Below are density of states near the Fermi level, surface energy and work function of 12 films with (100) faces that contain palladium, calculated with PBEsol using VASP 6.6.1.

| crystal | crystal structure | film | DOS within 0.2 eV of the Fermi level (states/eV per atom) | surface energy (J/m²) | work function (eV) |
|---|---|---|---|---|---|
| Sr2AlPd2(100) | Fdd2 | 5.1 Å | 0.61 | 0.9 | 2.89 |
| Li4NiPdAs4(100) | C2/m | 12.6 Å | 0.21 | 0.3 | 3.37 |
| Hf2Pd(100) | I4/mmm | 6.5 Å | 0.73 | 2.2 | 3.55 |
| ScZnPd(100) | Cmcm | 6.4 Å | 0.79 | 1.6 | 4.00 |
| LaPd2Sb2(100) | P4/nmm | 4.6 Å | 0.56 | 0.8 | 4.31 |
| TiPdSi2(100) | P2_1/m | 9.7 Å | 0.50 | 1.4 | 4.60 |
| ZnAlPd4(100) | Pmn2_1 | 6.1 Å | 0.44 | 1.8 | 4.74 |
| Ag2Pd(100) | C2/m | 9.2 Å | 0.32 | 1.2 | 4.81 |
| NiPd2RuGe2(100) | P4/nmm | 3.6 Å | 0.98 | 1.6 | 4.82 |
| Ni5Pd2(100) | C2/m | 4.0 Å | 2.13 | 2.4 | 4.93 |
| PdSe2(100) | Pa-3 | 6.2 Å | 0.26 | 0.3 | 5.04 |
| Pd2Pt3(100) | C2/m | 12.0 Å | 1.79 | 1.9 | 5.26 |

Where the surface energy is higher, the density of states near the Fermi level is mostly higher as well. An exception: ZnAlPd4(100) has a higher surface energy than Sr2AlPd2(100) (1.8 J/m², 0.9 J/m²), and still its density of states near the Fermi level is lower (0.44 states/eV per atom, 0.61 states/eV per atom).